This table contains 9 crystals that contain cobalt with their mean nearest-neighbour distance and maximum atomic spin moment, calculated with PBEsol in VASP.

\begin{tabular}{lrrr}
\hline
crystal & structure & mean nearest-neighbour distance (Å) & max. spin moment of an atom (μB) \\
\hline
PrMnCoSi2 & I-4m2 & 2.429 & 0.577 \\
Co2Ni4PdPt & P2/m & 2.533 & 1.789 \\
MnCo5NiPt & Immm & 2.502 & 2.880 \\
Fe3Co8Pd & P2/m & 2.439 & 2.614 \\
Co2NiRu3 & P-3m1 & 2.408 & 0.919 \\
CoNiRu & C2/m & 2.444 & 1.372 \\
CoNi8Ru3 & Pmmm & 2.494 & 1.126 \\
FeCo3Pd2 & P3m1 & 2.495 & 2.834 \\
Al2CoNiO6 & R3 & 1.869 & 0.873 \\
\hline
\end{tabular}

Mean nearest-neighbour distance: maximum 2.533 Å for Co2Ni4PdPt, minimum 1.869 Å for Al2CoNiO6. The data show a general tendency for maximum atomic spin moment to increase as mean nearest-neighbour distance increases.

One exception: mean nearest-neighbour distance is 2.533 Å for Co2Ni4PdPt and 2.495 Å for FeCo3Pd2, while maximum atomic spin moment is 1.789 μB for Co2Ni4PdPt and 2.834 μB for FeCo3Pd2, so the maximum atomic spin moment of Co2Ni4PdPt is smaller despite its larger mean nearest-neighbour distance. For PrMnCoSi2 and Fe3Co8Pd, mean nearest-neighbour distance is nearly the same, 2.429 Å and 2.439 Å. Maximum atomic spin moment, at 0.577 μB and 2.614 μB, is clearly different. Whether each crystal can be synthesised is not determined by calculations of this kind, and some of them are hypothetical.